The defect formation energy, maximum atomic spin moment and density of states near the Fermi level of 8 boron vacancies in crystals that contain boron are given below. These values come from calculations with PBEsol in GPAW.

| crystal | crystal structure | defect | defect formation energy (eV) | max. spin moment of an atom (μB) | DOS within 0.4 eV of the Fermi level (states/eV per atom) |
|---|---|---|---|---|---|
| CeB6 | Pm-3m | B vacancy, cell of 27 atoms | 2.99 | 0.000 | 0.73 |
| CrFeB4 | P-6m2 | B vacancy (site 1 of 2), cell of 23 atoms | 2.76 | 0.528 | 0.53 |
| NbFeB | P-62m | B vacancy (6-fold site), cell of 26 atoms | 2.01 | 0.319 | 0.53 |
| Al2FeB6 | C2/m | B vacancy (site 2 of 3), cell of 26 atoms | 1.88 | 1.882 | 0.31 |
| Fe3CoB4 | Amm2 | B vacancy (site 1 of 3), cell of 23 atoms | 1.40 | 1.901 | 0.72 |
| FeNiB2 | Amm2 | B vacancy (site 2 of 2), cell of 23 atoms | 0.91 | 1.151 | 0.50 |
| MnB2 | P6/mmm | B vacancy, cell of 23 atoms | 0.58 | 2.029 | 0.34 |
| CrB2 | P6/mmm | B vacancy, cell of 23 atoms | 0.06 | 0.631 | 0.61 |

The maximum atomic spin moment and the defect formation energy are roughly opposed here. A larger maximum atomic spin moment generally comes with a lower defect formation energy. An example against the trend is the B vacancy in Fe3CoB4 compared with the B vacancy in CrB2. With 1.901 μB against 0.631 μB, the B vacancy in Fe3CoB4 has the larger maximum atomic spin moment. Its defect formation energy, however, is higher: 1.40 eV against 0.06 eV. Look at the column for the defect formation energy. Its largest entry, 2.99 eV, is that of the B vacancy in CeB6. Its smallest entry, 0.06 eV, is that of the B vacancy in CrB2.